Net spin moment per atom, density of states near the Fermi level and work function computed for films that contain iron

The table below gives the net spin moment per atom, density of states near the Fermi level and work function of 10 films that contain iron. All values come from LDA calculations carried out in SIESTA 5.4.2. All structures enter these calculations after a prior relaxation with PBE.

| crystal | crystal structure | film | net moment per atom (μB) | DOS within 0.2 eV of the Fermi level (states/eV per atom) | work function (eV) |
|---|---|---|---|---|---|
| TiFe2Mo(110) | P4/mmm | 6.3 Å | 0.1 | 0.94 | 4.372 |
| FeHgPt2(110) | P4/mmm | 8.1 Å | 0.9 | 0.72 | 4.817 |
| FeTe(10-10) | NiAs type | 3.6 Å | 1.2 | 1.83 | 4.692 |
| FeNiPt2(110) | P4/mmm | 3.8 Å | 1.2 | 1.50 | 5.402 |
| FeNi(110) | P4/nmm | 7.0 Å | 1.7 | 1.13 | 4.507 |
| Fe3Ni2Pt(100) | Cmmm | 5.5 Å | 1.8 | 1.07 | 4.742 |
| Fe2CoPd(110) | P4/mmm | 7.8 Å | 2.0 | 0.91 | 4.765 |
| Fe3Ni2(0001) | R-3m | 8.2 Å | 2.0 | 1.44 | 3.649 |
| FeCo(100) | Cmmm | 9.9 Å | 2.2 | 1.19 | 3.983 |
| MnFe2Co3(100) | – | 8 Å, Mn at the surface | 2.4 | 0.98 | 3.854 |

FeTe(10-10) shows the highest density of states near the Fermi level in the table (1.83 states/eV per atom), while FeHgPt2(110) shows the lowest (0.72 states/eV per atom). Knowing the density of states near the Fermi level of a crystal in this table tells little about its work function.